# Calculated effective electron mass and band gap of crystals that contain oxygen

The table lists effective electron mass and band gap for 9 crystals that contain oxygen, calculated with r2SCAN in VASP. The geometries come from an earlier PBE relaxation. Mean atomic masses come directly from the formulas, not from the calculations.

```
crystal            electron mass (mₑ)  band gap (eV)  mean atomic mass (u)
Ba2SrZr3O9 (Amm2)               0.543           3.74                  52.0
SrO (rock salt)                 0.518           3.76                  51.8
In2GeSnO7 (Cm)                  0.240           2.09                  48.5
ZrO2 (P4_2/nmc)                 0.845           4.56                  41.1
SiGeO4 (P-6m2)                  0.523           4.68                  27.5
CsRbP2H4O8 (Pm)                 0.495           5.62                  25.8
Mg4ZnO5 (C2/m)                  0.341           4.06                  24.3
NaLiSO4 (P6_3)                  0.611           5.46                  18.0
SiCO4 (C222_1)                  0.542           7.07                  17.3
```

With 7.07 eV, SiCO4 tops the table in band gap. At the bottom is In2GeSnO7, with 2.09 eV. A larger band gap mostly goes with a lower mean atomic mass. One case against the tendency is SiGeO4 versus Mg4ZnO5: band gap 4.68 eV against 4.06 eV, but mean atomic mass 27.5 u against 24.3 u, so the mean atomic mass of SiGeO4 is higher.